For 11 antimony-doped crystals that contain sulfur, the substitution energy and maximum gap near the Fermi level were computed with PBE+D3(BJ) in GPAW 26.7.0, and the results appear in the table.

```
crystal      crystal structure                                                                defect  substitution energy (eV)  max. gap near the Fermi level (eV)
WMoSeS3                   P3m1                                            Sb-doped, cell of 24 atoms                       5.4                                 0.6
HfSeS                     P3m1                                            Sb-doped, cell of 27 atoms                       4.2                                 0.7
MoTeS                   P6_3mc                                            Sb-doped, cell of 24 atoms                       3.9                                 0.2
WMoSe2S2                  P3m1                                            Sb-doped, cell of 24 atoms                       2.5                                 0.6
W3MoSe5S3                 P3m1                                            Sb-doped, cell of 36 atoms                       2.1                                 0.5
W3MoSe4S4                   Cm                                            Sb-doped, cell of 24 atoms                       2.1                                 0.7
W2Se3S                    P3m1                                            Sb-doped, cell of 24 atoms                       2.1                                 0.6
GaInSeS                    R3m                                            Sb-doped, cell of 28 atoms                       1.7                                 0.5
Pd3P2S8                  P-3m1                                            Sb-doped, cell of 26 atoms                       1.1                                 1.0
SnS2                 CdI2 type  Sb-doped, −1.2% biaxial strain in the (0001) plane, cell of 27 atoms                       1.1                                 0.4
Mo4Te3Se2S3                 Cm                                            Sb-doped, cell of 24 atoms                       1.0                                 0.3
```

The maximum gaps near the Fermi level did not follow the substitution energies in any evident way. Among these crystals, Sb-doped WMoSeS3 had the highest substitution energy, at 5.4 eV, and Sb-doped Mo4Te3Se2S3 the lowest, at 1.0 eV.

The energies given were for neutral defects, measured against the pure elements as the source and sink of atoms.